**Table: elastic constant C33, transverse speed of sound and lattice parameter a of crystals of space group R3m that contain arsenic**

For 13 crystals of space group R3m that contain arsenic, the elastic constant C33, transverse speed of sound and lattice parameter a were calculated with PBE using the unnamed code, and the results are collected in the table below.

| crystal | C33 (GPa) | transverse speed of sound (km/s) | a (Å) |
|---|---|---|---|
| In2SbAs | 79.9 | 1.98 | 4.5359 |
| AlInBiAs | 83.7 | 2.01 | 4.4673 |
| In4SbAsP2 | 94.8 | 2.19 | 4.3699 |
| Ga2SbAs | 108.7 | 2.50 | 4.2347 |
| GaIn3As2P2 | 112.4 | 2.50 | 4.2164 |
| AlGaSbAs | 112.9 | 2.73 | 4.2213 |
| AlIn3As2P2 | 113.9 | 2.60 | 4.2118 |
| Al2SbAs | 115.1 | 2.92 | 4.2266 |
| Ga4SbAsP2 | 129.0 | 2.81 | 4.0634 |
| In3BAs2P2 | 140.5 | 2.38 | 4.0703 |
| Ga2AsP | 145.7 | 3.16 | 3.9921 |
| Ga5As2P3 | 149.2 | 3.23 | 3.9597 |
| Al5As2P3 | 152.0 | 3.92 | 3.9558 |

There is a general tendency for the transverse speed of sound to rise with the elastic constant C33: a higher elastic constant C33 mostly goes with a higher transverse speed of sound. The trend does not hold everywhere. Compare In3BAs2P2 and AlGaSbAs, with an elastic constant C33 of 140.5 GPa and 112.9 GPa respectively. Although In3BAs2P2 has the higher elastic constant C33, its transverse speed of sound of 2.38 km/s is lower than the 2.73 km/s found for AlGaSbAs.